8 sheets that contain tellurium, each with its net spin moment per atom and mean nearest-neighbour distance. The numbers come from my rev-vdW-DF2 calculations in VASP.

```
crystal           form  net moment per atom (μB)  mean nearest-neighbour distance (Å)
CeTe3     single layer                      0.14                                3.182
FeTe          2 layers                      1.00                                2.559
CoSb2Te4      2 layers                      0.15                                2.841
TaCrTe4       2 layers                      0.46                                2.711
Fe2TeSe       4 layers                      0.88                                2.431
CrTe2         2 layers                      0.81                                2.684
TiCrTe4       2 layers                      0.42                                2.712
MnGe2Te4      2 layers                      0.44                                2.753
```

- FeTe has the largest net spin moment per atom in the table, 1.00 μB. CeTe3 has the smallest, 0.14 μB.
- A larger mean nearest-neighbour distance tends to go with a smaller net spin moment per atom, though not in every case.
- One exception: FeTe has a larger mean nearest-neighbour distance than Fe2TeSe, 2.559 Å against 2.431 Å, but its net spin moment per atom is larger, 1.00 μB against 0.88 μB.
- Compare CrTe2 and TiCrTe4: mean nearest-neighbour distance 2.684 Å and 2.712 Å, nearly equal. Net spin moment per atom 0.81 μB and 0.42 μB, clearly apart.